## Computed maximum atomic spin moment, density of states near the Fermi level and degree of spin polarisation near the Fermi level of crystals of space group R-3m

Below are the maximum atomic spin moment, density of states near the Fermi level and degree of spin polarisation near the Fermi level of 8 crystals of space group R-3m. These were computed, not measured. We used optB86b-vdW as run in VASP. A prior relaxation with PBEsol supplied the crystal structures. We did not calculate the mean atomic mass. We read it off the chemical formula.

```
crystal  max. spin moment of an atom (μB)  DOS within 0.2 eV of the Fermi level (states/eV per atom)  mean atomic mass (u)  degree of spin polarisation (%)
NaNiO2                              0.730                                                       0.54                 28.42                            99.66
FeNi3                               2.348                                                       1.23                 57.98                            62.13
FeCo3                               2.217                                                       1.15                 58.16                            47.04
FeNi                                2.376                                                       0.94                 57.27                            45.67
Mn3Fe4                              1.955                                                       1.16                 55.46                            40.83
FePd3                               2.955                                                       0.98                 93.78                            24.28
NiRh                                0.571                                                       1.85                 80.80                            16.32
FePt3                               2.858                                                       1.01                160.27                             2.40
```

- We saw a tendency in the table. Where the mean atomic mass was higher, the degree of spin polarisation near the Fermi level was mostly lower.
- An exception appeared with FeNi3. Its mean atomic mass of 57.98 u exceeded the 55.46 u of Mn3Fe4. Its degree of spin polarisation near the Fermi level of 62.13 % was nonetheless higher than that of Mn3Fe4, which was 40.83 %.
- The mean degree of spin polarisation near the Fermi level was 55.95 % for the 4 crystals that contain nickel. It was 28.64 % for all other crystals.
- The degree of spin polarisation near the Fermi level was highest for NaNiO2 (99.66 %) and lowest for FePt3 (2.40 %).